### Surface energy and mean nearest-neighbour distance across a set of films that contain platinum

The table below lists the surface energy and mean nearest-neighbour distance of 9 films that contain platinum. All values were calculated with PET-OMat-S in UPET 0.3.1.

```
crystal        crystal structure   film  surface energy (J/m²)  mean nearest-neighbour distance (Å)
VNiPt(100)                  Imm2  4.0 Å                  2.328                                 2.42
PtIrSi2(010)              Pmc2_1  6.0 Å                  1.634                                 2.33
Cu3Pt(111)            Cu3Au type  4.2 Å                  1.504                                 2.56
CoNiPt(001)                 P2/m  6.4 Å                  1.431                                 2.53
AlPt(001)                  P2_13  7.3 Å                  1.369                                 2.55
NiPtSiGe(100)             Pmn2_1  5.4 Å                  1.307                                 2.35
AuPt(101)                 P4/mmm  3.7 Å                  1.245                                 2.73
Y2ZnPt(110)               P4/mmm  7.5 Å                  0.971                                 2.96
BaPt(11-20)            NiAs type  7.5 Å                  0.562                                 2.94
```

Crystals with a higher surface energy mostly have a smaller mean nearest-neighbour distance, although this is a tendency and not a strict rule. Cu3Pt(111) departs from this tendency: its surface energy is higher than that of NiPtSiGe(100) (1.504 J/m² against 1.307 J/m²), yet its mean nearest-neighbour distance is larger (2.56 Å against 2.35 Å). Among these crystals, the surface energy is highest for VNiPt(100) (2.328 J/m²) and lowest for BaPt(11-20) (0.562 J/m²). A mean surface energy of 1.689 J/m² is found for the 3 crystals that contain nickel, while the other crystals have a mean of 1.214 J/m².